The table below lists ionisation energy, band gap and electron affinity for 7 films with (11-20) faces, all calculated with HSE06 in VASP. Structural relaxation preceded these calculations and was done with PBEsol.

```
crystal            crystal structure                    film  ionisation energy (eV)  band gap (eV)  electron affinity (eV)
Si(11-20)                   P6_3/mmc         3.8 Å, H-capped                    6.15          3.903                   2.245
MgSnN2(11-20)                    R3m                   5.1 Å                    5.66          1.057                   4.603
Al2GaSbAs2(11-20)               P3m1                   4.1 Å                    5.76          2.318                   3.444
Al2SbAs(11-20)                   R3m                   4.2 Å                    5.83          2.336                   3.492
BaNiO3(11-20)                 P6_3mc                   5.6 Å                    6.09          3.038                   3.054
HgTe(11-20)                 wurtzite                   6.9 Å                    5.57          1.795                   3.773
ScAlN2(11-20)                      –  8 Å, Al at the surface                    4.24          1.737                   2.502
```

Si(11-20) shows the highest ionisation energy in the table (6.15 eV), while ScAlN2(11-20) shows the lowest (4.24 eV). In most cases, a crystal whose ionisation energy is higher also has a larger band gap. Against the trend, MgSnN2(11-20) combines a higher ionisation energy than HgTe(11-20) (5.66 eV versus 5.57 eV) with a smaller band gap (1.057 eV versus 1.795 eV). Split by whether they contain aluminium, the crystals give mean ionisation energies of 5.28 eV for the 3 that do and 5.87 eV for the others.